Below you'll find the density, lattice parameter c and mean nearest-neighbour distance of 6 crystals of space group P4/nmm that contain cadmium. Everything was calculated in GPAW 26.7.0 at the r2SCAN level. The mean atomic mass is fixed by the formula alone and isn't an output of the calculations.

```
crystal   density (g/cm³)    c (Å)  mean atomic mass (u)  mean nearest-neighbour distance (Å)
Be2CdGe2              5.9  10.2127                 55.14                                 2.47
TiCd                  7.1   8.9978                 80.14                                 2.86
NaCdSb                5.2   7.6820                 85.72                                 3.03
BaCdAsF               6.0   9.6587                 85.92                                 2.72
RbCdSb                5.1   8.5162                106.55                                 3.22
Cd2TeSe               7.0  11.7820                107.85                                 2.82
```

Of all the crystals listed, Cd2TeSe comes out with the largest lattice parameter c, 11.7820 Å, while NaCdSb has the smallest, 7.6820 Å. Crystals with a larger mean nearest-neighbour distance mostly have a smaller lattice parameter c. One exception is RbCdSb against NaCdSb: RbCdSb has the larger mean nearest-neighbour distance (3.22 Å versus 3.03 Å), but its lattice parameter c is larger, 8.5162 Å versus 7.6820 Å.